# Crystals that contain sulfur: calculated effective electron mass and minimum direct gap

I calculated the effective electron mass and minimum direct gap of 10 crystals that contain sulfur with optB88-vdW, using CP2K, and collect the results in the table below. Before these calculations, I had relaxed all structures with r2SCAN+D3(BJ).

```
crystal    structure  electron mass (mₑ)  minimum direct gap (eV)
VReMo2S8        Imm2                 0.7                     1.10
W3MoTe2S6         Pm                 0.7                     1.41
Zr2HfS6        P-3m1                 0.6                     1.52
WMo3Se2S6       Imm2                 0.6                     1.05
HfS2       CdI2 type                 0.6                     1.94
W3Se2S4           Cm                 0.6                     1.42
W2TeSe2S          Cm                 0.5                     1.23
HfSn2SeS5       P3m1                 0.5                     1.27
HfSnS4         P-3m1                 0.5                     1.77
Sb2S2O          C2/m                 0.4                     1.22
```

Of the crystals in the table, HfS2 has the largest minimum direct gap, 1.94 eV, and WMo3Se2S6 has the smallest, 1.05 eV. Knowing the effective electron mass of a crystal here gives no clear indication of its minimum direct gap. The mean minimum direct gap is 1.62 eV among the 4 crystals that contain hafnium and 1.24 eV among those that do not.